Calculated values of shear modulus, transverse speed of sound and elastic constant C13 are given for 12 crystals that contain sulfur. All calculations were carried out in MACE at the MACE-MPA-0 level.

| crystal | structure | shear modulus (GPa) | transverse speed of sound (km/s) | C13 (GPa) |
|---|---|---|---|---|
| Sn2Te3S | R-3m | 7.1 | 1.1 | 15.22 |
| HfWS4 | I-4 | 7.8 | 1.2 | 16.02 |
| Mg5Te4S | R3m | 13.6 | 2.0 | 26.81 |
| Cd3HgSeS3 | P3m1 | 14.4 | 1.6 | 32.15 |
| CdHg2S3 | P3m1 | 14.8 | 1.5 | 33.52 |
| InCdSbS | R3m | 16.2 | 1.8 | 26.97 |
| GaInAg2S4 | I-42m | 18.3 | 2.0 | 47.04 |
| Zn2Hg2SeS3 | R3m | 20.1 | 1.8 | 34.86 |
| Pb3SeS2 | P-3m1 | 23.7 | 1.8 | 37.32 |
| Zn6TeS5 | P3m1 | 26.0 | 2.4 | 35.90 |
| LiYSO | P3m1 | 26.2 | 2.8 | 24.17 |
| ZrHfTiS6 | P3m1 | 53.3 | 3.2 | 22.90 |

The transverse speeds of sound roughly follow the shear moduli, with the higher transverse speeds of sound found mostly among the crystals of higher shear modulus. Compare InCdSbS and Mg5Te4S: the shear modulus is higher for InCdSbS (16.2 GPa against 13.6 GPa), whereas the transverse speed of sound of InCdSbS is lower (1.8 km/s against 2.0 km/s). This does not follow the tendency. Of the crystals listed, ZrHfTiS6 has the highest transverse speed of sound, 3.2 km/s, and Sn2Te3S has the lowest transverse speed of sound, 1.1 km/s.